**Films with (111) faces: calculated ionisation energy and electron affinity**

The table below lists the calculated ionisation energy and electron affinity of 6 films with (111) faces. All values were obtained with HSE06+D3(BJ) in VASP. All structures had previously been relaxed with PBEsol, a different method from the one used for the properties.

\begin{tabular}{lrrrr}
\hline
crystal & crystal structure & film & ionisation energy (eV) & electron affinity (eV) \\
\hline
Mg2Ge(111) & antifluorite & 11.0 Å & 3.52 & 2.57 \\
Ag2O(111) & – & 11 Å, O at the surface & 5.73 & 4.24 \\
Ag8SeO3(111) & – & 11 Å, Se at the surface & 5.86 & 4.10 \\
Ag8SO3(111) & – & 11 Å, S at the surface & 5.94 & 4.19 \\
Cs2GeI6(111) & Fm-3m & 6.5 Å & 6.16 & 5.53 \\
Cs2SnI6(111) & Fm-3m & 20.0 Å & 6.27 & 5.33 \\
\hline
\end{tabular}

Among these crystals, Cs2GeI6(111) has the largest electron affinity at 5.53 eV, while Mg2Ge(111) has the smallest at 2.57 eV. In general, the ionisation energy is higher where the electron affinity is larger, although the trend is not strict. An exception is Ag2O(111): its electron affinity is larger than that of Ag8SeO3(111) (4.24 eV against 4.10 eV), yet its ionisation energy is lower (5.73 eV against 5.86 eV).